## Crystals of space group Cm compared by band gap and effective electron mass

This entry collects calculated values of the band gap and effective electron mass for 10 crystals of space group Cm. All calculations were carried out in VASP at the PBEsol level.

| crystal | band gap (eV) | electron mass (mₑ) |
|---|---|---|
| Al2Ga2As3P | 0.99 | 0.088 |
| Zn5CdTeSeS4 | 0.94 | 0.125 |
| CaMg2CdTe4 | 1.78 | 0.176 |
| ScAl3GaInN6 | 2.22 | 0.243 |
| CdSn5O6 | 0.42 | 0.269 |
| Sc5AlGaN7 | 0.32 | 0.303 |
| Cd5PbTeS5 | 1.18 | 0.383 |
| InPN2O | 2.26 | 0.447 |
| ZrSnPb2S6 | 0.96 | 0.796 |
| WSnO5 | 2.06 | 1.638 |

The largest effective electron mass in the table belongs to WSnO5 (1.638 mₑ), the smallest to Al2Ga2As3P (0.088 mₑ). For this set of crystals, knowing the band gap gives little indication of the effective electron mass. A mean effective electron mass of 0.901 mₑ is found for the 3 entries that contain tin, compared with 0.252 mₑ for the rest of the table.